Silicon-doped crystals: distance to the site's neighbours and maximum gap near the Fermi level

Here we compare 15 silicon-doped crystals. For each, the table gives the distance to the site's neighbours and maximum gap near the Fermi level. These were calculated with PBE, using the unnamed code.

```
crystal     crystal structure                             defect  mean distance to neighbours (Å)  max. gap near the Fermi level (eV)
GaInHgTe4                 I-4         Si-doped, cell of 35 atoms                            2.598                               0.556
AlGa3O6                    Cm         Si-doped, cell of 30 atoms                            1.670                               2.408
Al3Ga5N8                 P3m1         Si-doped, cell of 48 atoms                            1.791                               2.175
BP                zinc blende         Si-doped, cell of 54 atoms                            2.175                               1.177
Ge3C5                   P-43m         Si-doped, cell of 64 atoms                            1.896                               1.123
LaYAl2O6                  R32         Si-doped, cell of 40 atoms                            1.816                               4.432
Al3GaO6                    Cm         Si-doped, cell of 40 atoms                            1.667                               3.454
Ga5InN6                  P3m1         Si-doped, cell of 36 atoms                            1.806                               0.329
AlN                  wurtzite         Si-doped, cell of 48 atoms                            1.795                               3.971
AlGa5N6                    Cm         Si-doped, cell of 48 atoms                            1.793                               2.075
AlGa4In3P8                 Pm         Si-doped, cell of 32 atoms                            2.330                               0.634
AlGa2N3                P6_3mc         Si-doped, cell of 36 atoms                            1.790                               1.958
AgBiP2S6                    –  Si-doped, sheet, cell of 30 atoms                            2.166                               1.679
ZnSnP2                  P-4m2         Si-doped, cell of 32 atoms                            2.489                               0.226
GaAs              zinc blende         Si-doped, cell of 32 atoms                            2.410                               0.237
```

The largest distance to the site's neighbours in the table is that of Si-doped GaInHgTe4. The smallest is that of Si-doped Al3GaO6. A larger distance to the site's neighbours usually means a smaller maximum gap near the Fermi level in this table. The link is a tendency, not an exact one.

Compare Si-doped LaYAl2O6 with Si-doped AlGa2N3. The distance to the site's neighbours of Si-doped LaYAl2O6 is larger, 1.816 Å against 1.790 Å. But the maximum gap near the Fermi level of Si-doped LaYAl2O6 is larger, 4.432 eV against 1.958 eV. Si-doped Al3Ga5N8 and Si-doped AlN are a useful pair. They share nearly the same distance to the site's neighbours (1.791 Å and 1.795 Å). Yet their maximum gap near the Fermi level is clearly different (2.175 eV and 3.971 eV).